## Computed minimum direct gaps in crystals that contain rubidium

For this exercise I calculated the minimum direct gaps of 10 crystals that contain rubidium with G0W0@PBE, running VASP 6.6.1, and collected the results in the table below. For the structures themselves I relied on a prior relaxation with PBEsol. The mean atomic mass in the table is not a result of the calculations. It follows from the formula alone.

| crystal | minimum direct gap (eV) | mean atomic mass (u) |
|---|---|---|
| Rb2Se (antifluorite) | 3.757 | 83 |
| Cs2RbI3 (I4/mmm) | 6.066 | 122 |
| CsRbPtCl6 (F-43m) | 4.262 | 70 |
| RbPbBr3 (cubic perovskite) | 2.562 | 106 |
| RbI (CsCl type) | 5.840 | 106 |
| RbNaH2O2 (Pm) | 5.267 | 24 |
| Rb2Te (antifluorite) | 3.633 | 100 |
| RbNbO3 (Amm2) | 4.344 | 45 |
| RbLiTa2O6 (Pmm2) | 3.638 | 55 |
| RbScS2 (R-3m) | 4.158 | 49 |

Of all entries, Cs2RbI3 has the largest minimum direct gap, at 6.066 eV, and RbPbBr3 the smallest, at 2.562 eV. The mean atomic mass and minimum direct gap columns show no clear relation to each other.